**Films that contain arsenic: band gap and electron affinity**

The table below lists the band gap and electron affinity of 11 films that contain arsenic, calculated with rSCAN in GPAW. Each crystal structure had first been relaxed with PBEsol, and these calculations build on that.

| crystal | crystal structure | film | band gap (eV) | electron affinity (eV) |
|---|---|---|---|---|
| ZnSnAs2(110) | I-42d | 6.2 Å | 0.15 | 5.00 |
| AlGa3SbAs3(010) | Cm | 4.1 Å | 1.78 | 3.71 |
| In3Sb2As(010) | Imm2 | 13.5 Å | 0.64 | 4.22 |
| CuAsS(100) | Pnma | 11.3 Å | 0.28 | 4.22 |
| AlGa2As3(100) | Imm2 | 10.1 Å | 1.04 | 4.35 |
| GaAs(10-10) | wurtzite | 3.5 Å | 2.06 | 3.51 |
| Ga4Sb2AsP(010) | Cm | 8.3 Å | 1.05 | 4.05 |
| Al4AsP3(010) | Cm | 5.9 Å | 0.55 | 5.23 |
| AlGa2AsP2(11-20) | P3m1 | 3.9 Å | 2.16 | 3.76 |
| CdSnAs2(11-20) | R-3m | 4.0 Å | 1.35 | 3.97 |
| In2SbAs(11-20) | P3m1 | 8.9 Å | 1.25 | 3.92 |

In general, where the band gap is larger, the electron affinity is smaller, with some exceptions. It does not hold for AlGa2As3(100) and CuAsS(100). Here the crystal with the larger band gap, AlGa2As3(100) (1.04 eV against 0.28 eV), is also the one whose electron affinity is larger (4.35 eV against 4.22 eV). Averaged over the 5 crystals that contain gallium, the electron affinity is 3.88 eV. For the rest it is 4.43 eV.